Crystals of space group Immm that contain carbon, calculated lattice parameter b, density and formation energy

In the table below, 8 crystals of space group Immm that contain carbon are listed together with their lattice parameter b, density and formation energy, which were calculated with r2SCAN using the unnamed plane-wave code. The mean atomic mass in the table is not a result of the calculations but follows from the formula.

```
crystal   b (Å)  density (g/cm³)  mean atomic mass (u)  formation energy (eV/atom)
V3CN2      4.09             6.11                    32                     -0.9827
Ti3CN2     4.25             5.25                    31                     -1.6847
Ta3Mo2C5   4.43            12.19                    79                     -0.4041
Ta6NbC7    4.47            13.46                    90                     -0.7383
ZrTi2C3    4.48             5.53                    37                     -0.9785
Hf3CN2     4.56            13.39                    96                     -1.7041
Zr3CN2     4.62             7.00                    52                     -1.7021
CaMg3C8    6.00             2.08                    17                      0.1662
```

No consistent connection is found between the density and the lattice parameter b of the crystals listed. In this set, the lattice parameter b is largest for CaMg3C8 and smallest for V3CN2, with values of 6.00 Å and 4.09 Å.